**Comparing Young's modulus and bulk modulus in crystals of space group Imm2**

Using LAMMPS with Tersoff, the Young's modulus and bulk modulus were calculated for 6 crystals of space group Imm2. The table below shows what came out. The mean atomic mass is not a result of the calculations. It follows directly from the chemical formula.

| crystal | Young's modulus (GPa) | mean atomic mass (u) | bulk modulus (GPa) |
|---|---|---|---|
| Si9C | 149 | 26 | 109.6 |
| SiGe | 138 | 50 | 86.2 |
| SiC3 | 1059 | 16 | 604.4 |
| Si7Ge3 | 137 | 41 | 90.7 |
| Si9Ge | 133 | 33 | 95.4 |
| Si3C | 223 | 24 | 144.8 |

Comparing any two crystals in the table, the one with the higher Young's modulus will usually have the higher bulk modulus too. This is a general pattern rather than a rule without exceptions. We can see an exception when we compare SiGe with Si9Ge. SiGe has the higher Young's modulus (138 GPa against 133 GPa), and yet its bulk modulus of 86.2 GPa is lower than the 95.4 GPa of Si9Ge. Among these crystals, the Young's modulus is highest for SiC3, where it reaches 1059 GPa. It is lowest for Si9Ge, at 133 GPa. Taking the mean Young's modulus over the 3 crystals that contain carbon gives 477 GPa. For the remaining crystals, the mean is 136 GPa.